Calculated ionisation energy and band gap for films that contain antimony

The ionisation energy and band gap shown here were obtained from PBEsol calculations in GPAW 26.7.0 for 13 films that contain antimony.

| crystal | crystal structure | film | ionisation energy (eV) | band gap (eV) |
|---|---|---|---|---|
| GaInSbP(11-20) | R3m | 4.2 Å | 5.13 | 1.6 |
| AlSb(11-20) | – | 11 Å, Sb at the surface | 5.04 | 1.1 |
| AlBSbN(11-20) | P3m1 | 3.4 Å | 4.90 | 1.7 |
| Al4BSb5(100) | Imm2 | 8.4 Å | 4.89 | 0.5 |
| NaLiSb2Se4(010) | Cm | 14.3 Å | 4.84 | 0.3 |
| ZnSnSb2(110) | I-42d | 4.4 Å | 4.82 | 0.5 |
| Ga4InSb2As3(010) | Cm | 8.4 Å | 4.80 | 0.8 |
| Al2InSbAs2(010) | Imm2 | 4.2 Å | 4.76 | 1.0 |
| AlIn2Sb2As(010) | Imm2 | 19.9 Å | 4.61 | 0.4 |
| Ga3Sb2As(100) | I-4m2 | 10.6 Å | 4.56 | 0.4 |
| InSb(110) | zinc blende | 18.4 Å | 4.53 | 0.4 |
| In3SbAs2(110) | – | 13 Å, Sb at the surface | 4.50 | 0.3 |
| Ca4SbAsO(100) | I4mm | 9.1 Å | 2.78 | 0.3 |

I found that a higher ionisation energy usually went together with a larger band gap. An exception to this was NaLiSb2Se4(010): its ionisation energy (4.84 eV) was higher than that of Al2InSbAs2(010) (4.76 eV), but its band gap (0.3 eV) was smaller than that of Al2InSbAs2(010) (1.0 eV). AlBSbN(11-20) and Al4BSb5(100) had almost the same ionisation energy (4.90 eV and 4.89 eV), but their band gap differed clearly, at 1.7 eV and 0.5 eV.